Calculated values of transverse speed of sound, bulk modulus and Young's modulus, crystals that contain magnesium

For 9 crystals that contain magnesium, the transverse speed of sound, bulk modulus and Young's modulus were calculated with r2SCAN+D4 in VASP. The results are given below.

```
crystal,transverse speed of sound (km/s),bulk modulus (GPa),Young's modulus (GPa)
MgO (zinc blende),4.3,130.7,137.8
MgS (zinc blende),3.2,62.3,57.0
MgSe (zinc blende),2.3,51.3,47.7
Mg3CdTe3S (Pmm2),1.9,43.4,41.1
MgHgSe2 (P3m1),1.6,51.0,40.3
Mg4Te3Se (P3m1),1.9,41.1,37.8
MgCdHg2Te3S (Pm),1.5,43.8,37.2
MgTe (zinc blende),1.9,38.8,36.4
MgHgTe2 (P3m1),1.5,40.0,35.3
```

For MgO 4.3 km/s, MgS 3.2 km/s, MgSe 2.3 km/s, MgTe 1.9 km/s, where only one element changes down a group, each step gives a smaller value of transverse speed of sound. Ranked by Young's modulus, the crystals largely follow the same ranking in transverse speed of sound, but the match is not exact. MgHgSe2 is an exception to this: its Young's modulus is higher than that of MgTe (40.3 GPa against 36.4 GPa), yet its transverse speed of sound is lower (1.6 km/s against 1.9 km/s). Splitting the table, the 5 crystals that contain tellurium give a mean transverse speed of sound of 1.7 km/s and the others a mean of 2.9 km/s.